Here you find 8 crystals of space group R-3c with their elastic constant C13, Debye temperature and mean nearest-neighbour distance, all calculated with MACE-MPA-0 using MACE 0.3.16.

| crystal | C13 (GPa) | elastic Debye temperature (K) | mean nearest-neighbour distance (Å) |
|---|---|---|---|
| TlBO3 | 72.2 | 342.9 | 1.57 |
| Ni2O3 | 150.0 | 544.9 | 1.94 |
| TaCu5 | 99.6 | 282.9 | 2.59 |
| Al2O3 | 112.4 | 976.8 | 1.87 |
| HfZnO3 | 122.6 | 476.5 | 1.98 |
| In2S3 | 51.8 | 256.8 | 2.58 |
| ScBS3 | 50.2 | 425.7 | 1.98 |
| AlInSe3 | 27.4 | 175.6 | 2.58 |

As a rule, where the Debye temperature is higher, the elastic constant C13 is higher too. Compare ScBS3 with TaCu5: with Debye temperature values of 425.7 K and 282.9 K, the Debye temperature of ScBS3 is higher. Its elastic constant C13, however, is lower, at 50.2 GPa against 99.6 GPa.